Tabulated volume per atom and density for crystals with the rock-salt structure

For 10 crystals with the rock-salt structure, the volume per atom and density were computed with CP2K 2026.2 using PBE+D3. The values are collected in the table below. Unlike the other columns, the mean atomic mass requires no calculation, since it is fixed by the formula.

| crystal | volume per atom (Å³) | mean atomic mass (u) | density (g/cm³) |
|---|---|---|---|
| LiF | 8.028 | 12.97 | 2.7 |
| MgS | 17.526 | 28.18 | 2.7 |
| KF | 19.628 | 29.05 | 2.5 |
| CdO | 13.579 | 64.20 | 7.9 |
| InN | 13.007 | 64.41 | 8.2 |
| SrSe | 30.666 | 83.30 | 4.5 |
| LuN | 13.161 | 94.49 | 11.9 |
| AsTe | 25.933 | 101.26 | 6.5 |
| BaSe | 36.898 | 108.15 | 4.9 |
| BaTe | 43.028 | 132.47 | 5.1 |

At the upper end of the volume per atom values stands BaTe with 43.028 Å³. The lower end is held by LiF, with 8.028 Å³. The table shows a general tendency for the mean atomic mass to rise with the volume per atom, even if individual crystals depart from it. Counter to this trend, the volume per atom of MgS (17.526 Å³) is larger than that of InN (13.007 Å³), and yet the mean atomic mass of MgS (28.18 u) is lower than that of InN (64.41 u).